**Table of maximum gap near the Fermi level and maximum shift of a host atom for oxygen interstitials**

For 10 oxygen interstitials I calculated the maximum gap near the Fermi level and maximum shift of a host atom with PBE, running the calculations in VASP. The results are in the table that follows.

\begin{tabular}{lrrrr}
\hline
crystal & crystal structure & defect & max. gap near the Fermi level (eV) & max. shift of a host atom (Å) \\
\hline
Hf2SiGeO8 & I-4 & O interstitial, cell of 25 atoms & 4.364 & 0.9 \\
HfZnO3 & R3c & O interstitial, cell of 41 atoms & 3.531 & 1.1 \\
Si3GeO8 & Cmmm & O interstitial, cell of 25 atoms & 3.514 & 0.7 \\
Mg3ZnO4 & R-3m & O interstitial, cell of 33 atoms & 2.944 & 0.6 \\
HfGeO4 & Cmmm & O interstitial, cell of 25 atoms & 2.215 & 0.7 \\
Cs3Sb2Cl9 & P321 & O interstitial, cell of 29 atoms & 1.893 & 0.8 \\
GeSe2 & I-42d & O interstitial, cell of 25 atoms & 1.479 & 0.7 \\
Ga4AsP3 & P-43m & O interstitial, cell of 33 atoms & 1.180 & 0.5 \\
SiGe5N8 & F-43m & O interstitial, cell of 29 atoms & 1.004 & 0.5 \\
PbSe & rock salt & O interstitial, cell of 33 atoms & 0.394 & 0.6 \\
\hline
\end{tabular}

The maximum gap near the Fermi level ranges from 0.394 eV for the O interstitial in PbSe to 4.364 eV for the O interstitial in Hf2SiGeO8. On the whole, the maximum gap near the Fermi level is larger where the maximum shift of a host atom is larger, though not in every case. The tendency does not hold for the O interstitial in GeSe2 and the O interstitial in Mg3ZnO4. The maximum shift of a host atom of the O interstitial in GeSe2 is 0.7 Å and that of the O interstitial in Mg3ZnO4 is 0.6 Å, but the maximum gap near the Fermi level of the O interstitial in GeSe2, 1.479 eV, is smaller than the 2.944 eV of the O interstitial in Mg3ZnO4. The mean maximum gap near the Fermi level is 3.314 eV for the 5 crystals that contain oxygen and 1.190 eV for all other crystals here.